### Calculated values for crystals of space group P4/mmm that contain hydrogen, lattice parameter a and formation energy

For 8 crystals of space group P4/mmm that contain hydrogen we calculated the lattice parameter a and formation energy with PET-OMat-S, using UPET 0.3.1. The results are collected in the table below.

```
crystal    a (Å)  formation energy (eV/atom)
K2FeAgH6   3.657                       0.011
K2FeCuH6   3.506                       0.017
BaSrLi2H6  3.909                      −0.524
SrLi2PbH6  3.794                      −0.197
SrLi2CdH6  3.674                      −0.109
K2LiFeH6   3.662                      −0.027
SrCaLi2H6  3.714                      −0.508
K2FeAuH6   3.627                      −0.045
```

The table shows an inverse tendency between lattice parameter a and formation energy. A larger lattice parameter a mostly comes with a lower formation energy. K2FeAgH6 and K2FeAuH6 go against this tendency. The lattice parameter a of K2FeAgH6 (3.657 Å) is larger than that of K2FeAuH6 (3.627 Å), yet its formation energy (0.011 eV/atom) is higher than the formation energy of K2FeAuH6 (−0.045 eV/atom). The mean lattice parameter a is 3.613 Å among the 4 crystals that contain potassium and 3.773 Å among those that do not. For K2FeCuH6 3.506 Å, K2FeAgH6 3.657 Å, K2FeAuH6 3.627 Å, where only one element changes down a group of the periodic table, the lattice parameter a is not monotonic.